# Lattice parameter a and density of states near the Fermi level of crystals of space group I4/mmm

optB86b-vdW calculations in VASP 6.6.1 gave the lattice parameter a and density of states near the Fermi level listed here for 16 crystals of space group I4/mmm.

| crystal | a (Å) | DOS within 0.2 eV of the Fermi level (states/eV per atom) |
|---|---|---|
| Hf3C2N | 3.248 | 0.20 |
| ZrAl3 | 4.004 | 0.27 |
| AgAu3 | 4.108 | 0.28 |
| WGe2 | 3.325 | 0.30 |
| Hf2WC3 | 3.209 | 0.36 |
| Hf2Ti3C2N3 | 3.139 | 0.36 |
| ScAg2 | 3.525 | 0.40 |
| TaPt2 | 3.395 | 0.42 |
| In | 3.425 | 0.44 |
| ZrW2N3 | 3.118 | 0.53 |
| ReGe2 | 3.310 | 0.55 |
| BaRh2As2 | 4.054 | 0.66 |
| Pt3Re | 3.891 | 0.69 |
| TiGe2 | 3.351 | 0.91 |
| Mn3Al | 3.767 | 0.99 |
| TaAl2Cu | 3.791 | 1.09 |

There is no clear link between lattice parameter a and density of states near the Fermi level here.